The table lists the maximum atomic spin moment and band gap of 7 crystals of space group Fm-3m that contain fluorine, calculated with r2SCAN in VASP. A relaxation with PBE precedes these calculations and supplies the crystal structures. Unlike the other columns, the mean atomic mass requires no calculation beyond the formula.

```
crystal    max. spin moment of an atom (μB)  band gap (eV)  mean atomic mass (u)
ZrNiF6                                1.798          3.309                    33
Rb2CrHgF6                             2.452          0.000                    54
ZrCoF6                                2.778          0.000                    33
Rb2CrAgF6                             2.855          2.774                    44
Rb2KCrF6                              2.858          3.522                    38
ZrCrF6                                3.698          0.000                    32
RbKMn2F6                              4.631          2.350                    35
```

ZrNiF6 marks the lower end of the maximum atomic spin moment values with 1.798 μB, and RbKMn2F6 the upper end with 4.631 μB. Across these crystals, knowing the maximum atomic spin moment tells little about the mean atomic mass.